# Calculated volume per atom and density of crystals of space group Pm

For 15 crystals of space group Pm, the volume per atom and density given below were calculated at the PBE+D3(BJ) level using VASP 6.6.1. Unlike the other columns, the mean atomic mass is determined by the formula alone.

```
crystal	volume per atom (Å³)	mean atomic mass (u)	density (g/cm³)
W4As3Te2I3	22.90	133.00	9.641
TiRe2WTe8	24.12	135.41	9.323
W3SnTe2Se6	22.64	116.60	8.554
HfW2MoSe4S4	19.25	90.52	7.807
Bi2SbAsTe3Se3	28.73	123.44	7.133
WMoSeS3	17.99	75.82	6.998
Hf4SeS7	22.19	84.78	6.343
ZrTiTeSe3	23.54	83.93	5.920
WMo3S8	17.53	60.68	5.747
Sb8TeSe4S7	25.18	82.10	5.413
TiWMo2S8	17.72	56.67	5.309
Zr3TiSe6S2	22.85	71.62	5.205
Ga8Te3Se3S2	25.79	77.60	4.997
VGaSe2S2	19.46	57.12	4.875
GaIn3AsP3	24.88	72.75	4.856
```

Among the crystals listed, W4As3Te2I3 has the highest density (9.641 g/cm³) and GaIn3AsP3 the lowest (4.856 g/cm³). In general, the density is higher where the mean atomic mass is higher, although the trend is not strict.

The tendency does not hold for Ga8Te3Se3S2 and WMo3S8. Although Ga8Te3Se3S2 has a higher mean atomic mass (77.60 u, against 60.68 u for WMo3S8), its density of 4.997 g/cm³ is lower than the 5.747 g/cm³ of WMo3S8. Density is the mean atomic mass divided by the volume per atom. For Ga8Te3Se3S2, the heavier atoms are outweighed by a larger volume per atom, 25.79 Å³ compared with 17.53 Å³ for WMo3S8, and Ga8Te3Se3S2 is therefore the less dense crystal. A further exception concerns GaIn3AsP3 and TiWMo2S8. GaIn3AsP3 has the higher mean atomic mass (72.75 u against 56.67 u), yet its density (4.856 g/cm³) is lower than that of TiWMo2S8 (5.309 g/cm³). That GaIn3AsP3 is less dense than TiWMo2S8 while having heavier atoms is explained by the volume per atom alone. It amounts to 24.88 Å³ for GaIn3AsP3, whereas TiWMo2S8 has 17.72 Å³. Separating the table into the 3 crystals that contain gallium and the rest gives mean values of density of 4.909 g/cm³ and 6.949 g/cm³, respectively.